Unnamed-code calculations with r2SCAN gave the density, volume per atom and formation energy of the 6 crystals that contain zinc tabulated below. Unlike the other columns, the mean atomic mass comes from the formula alone.

```
crystal              density (g/cm³)  volume per atom (Å³)  formation energy (eV/atom)  mean atomic mass (u)
Zn2AuPd (Heusler)             12.243                14.720                       -0.41                   109
ZnCdTe2 (Pmc2_1)               5.655                31.788                       -0.55                   108
MgZn5Te6 (P-31m)               6.388                24.194                       -0.33                    93
Zn2In2Se3S (P4/mmm)            6.161                21.204                       -0.53                    79
Zn3P2 (Ia-3)                   4.697                18.247                       -0.25                    52
Mg2ZnAs2P4 (P-42m)             3.295                21.710                       -0.07                    43
```

Of these crystals, Mg2ZnAs2P4 has the highest formation energy, at -0.07 eV/atom, and ZnCdTe2 the lowest formation energy, at -0.55 eV/atom. A higher formation energy tends to go with a lower mean atomic mass. The tendency fails for Zn2AuPd compared with ZnCdTe2: formation energy -0.41 eV/atom against -0.55 eV/atom, yet mean atomic mass 109 u against 108 u, so its mean atomic mass is higher despite its higher formation energy.